We calculated minimum direct gaps for 11 crystals of space group Cm that contain oxygen with HSE06, using VASP, and put the results in the table below. The atomic positions and cells were relaxed with PBEsol first. The mean atomic mass is fixed by the formula alone and isn't an output of the calculations.

| crystal | minimum direct gap (eV) | mean atomic mass (u) |
|---|---|---|
| HfTi2Pb3O9 | 3.8 | 69 |
| AlIn3O6 | 3.4 | 47 |
| LuAl2InO6 | 5.1 | 44 |
| BaSrTi2O6 | 3.8 | 42 |
| Y2VInO7 | 4.8 | 41 |
| TaNb2VO10 | 2.3 | 41 |
| In2SiGeO7 | 4.3 | 40 |
| Sc3InO6 | 5.4 | 35 |
| LuY3Si6N8O6 | 4.8 | 34 |
| Y2VAlO7 | 4.4 | 33 |
| NbVO5 | 3.5 | 32 |

Sc3InO6 has the largest minimum direct gap here, 5.4 eV. At the other end is TaNb2VO10, with 2.3 eV. If you try to line up minimum direct gap against mean atomic mass here, no pattern really shows up. Take the 5 crystals that contain indium: mean minimum direct gap 4.6 eV. The others: mean minimum direct gap 3.8 eV.